### Computed bulk modulus, volume per atom and density for a set of crystals of space group Pm

Each of the 16 crystals of space group Pm in the table has its bulk modulus, volume per atom and density from a calculation with SevenNet-l3i5, run in SevenNet 0.13.0.

| crystal | bulk modulus (GPa) | volume per atom (Å³) | density (g/cm³) |
|---|---|---|---|
| MgZnPI | 29 | 28.237 | 3.640 |
| Sc2AlGaN4 | 148 | 12.800 | 3.935 |
| In8As3P5 | 53 | 27.645 | 4.874 |
| La2YScO6 | 50 | 17.016 | 4.954 |
| AlGa2In5Sb5P3 | 44 | 30.127 | 4.968 |
| MgCu3O4 | 89 | 11.483 | 5.042 |
| GeSn5N8 | 75 | 16.519 | 5.588 |
| GaIn3As2N2 | 65 | 20.052 | 6.128 |
| HfCoNi2Si4 | 168 | 13.751 | 7.051 |
| Ni2Pd2Si3Ge | 150 | 14.050 | 7.197 |
| CoNiCuGe2 | 152 | 13.001 | 8.339 |
| Co5Pd3 | 196 | 12.840 | 9.925 |
| NbCo3Ru3Mo | 243 | 13.340 | 10.407 |
| PtRuSiGe | 169 | 15.178 | 10.854 |
| CoNiPt2Ge4 | 145 | 15.077 | 10.991 |
| V2W3C2N3 | 362 | 9.889 | 12.081 |

The highest bulk modulus belongs to V2W3C2N3 (362 GPa), the lowest bulk modulus to MgZnPI (29 GPa). Crystals with a higher density mostly have a higher bulk modulus as well. GaIn3As2N2 and Sc2AlGaN4 go against the tendency. With 6.128 g/cm³ against 3.935 g/cm³, the density of GaIn3As2N2 is higher, while its bulk modulus, 65 GPa, is lower than that of Sc2AlGaN4, 148 GPa. Averaged over the 3 crystals that contain phosphorus, the bulk modulus is 42 GPa. For the remaining crystals it is 155 GPa.